**Calculated mean nearest-neighbour distance, net spin moment per atom and density for crystals that contain manganese**

Calculated mean nearest-neighbour distance, net spin moment per atom and density for 8 crystals that contain manganese (PBEsol, VASP 6.6.1). Mean atomic mass comes straight from the formula, not from the calculations.

| crystal | mean atomic mass (u) | mean nearest-neighbour distance (Å) | net moment per atom (μB) | density (g/cm³) |
|---|---|---|---|---|
| Mn2HgTe2Se (P3m1) | 107 | 2.6310 | 1.7 | 6.0 |
| Mn2GaAu (P4/mmm) | 94 | 2.6682 | 0.0 | 10.8 |
| Mn2ZnAu (P4/mmm) | 93 | 2.6305 | 0.0 | 10.9 |
| MnInBr3 (R3m) | 82 | 2.7098 | 1.0 | 4.7 |
| Mn2PdRu (P4/mmm) | 79 | 2.5922 | 0.0 | 9.8 |
| KNaMn2Fe2As4 (Cmm2) | 58 | 2.5189 | 0.6 | 5.3 |
| Mn3Fe13 (P4/mmm) | 56 | 2.4048 | 1.9 | 8.6 |
| VMn3In2B4 (Cm) | 49 | 2.0660 | 0.2 | 7.7 |

Where the net spin moment per atom is larger, the density tends to be lower. Against the trend, Mn3Fe13 has a density of 8.6 g/cm³, higher than the 5.3 g/cm³ of KNaMn2Fe2As4, even though its net spin moment per atom of 1.9 μB is larger than the 0.6 μB of KNaMn2Fe2As4.